Crystals of three elements: band gaps

For 11 crystals of three elements, the table gives band gaps. The values come from HSE03 calculations run in VASP 6.6.1. Geometries come from a prior relaxation with r2SCAN. Unlike the other columns, the mean atomic mass needs no calculation beyond the formula.

| crystal | band gap (eV) | mean atomic mass (u) |
|---|---|---|
| GaH2F (P4/mmm) | 0.000 | 22.68 |
| ScAlN2 (P4/nmm) | 1.068 | 24.99 |
| MgCo2O4 (Pmmn) | 3.415 | 29.45 |
| CaCo2O4 (Pmmn) | 3.785 | 31.71 |
| ZnSnN2 (Pna2_1) | 1.147 | 53.03 |
| ZnAgP (half-Heusler) | 0.000 | 68.07 |
| ZrWN2 (P-6) | 0.000 | 75.77 |
| TaRuP (half-Heusler) | 1.080 | 104.33 |
| K2SnI6 (P4/mnc) | 1.244 | 106.48 |
| Cs2PdI6 (I4/mmm) | 1.109 | 125.96 |
| TaRuSb (half-Heusler) | 1.137 | 134.59 |

Band gap does not follow mean atomic mass in any clear way here.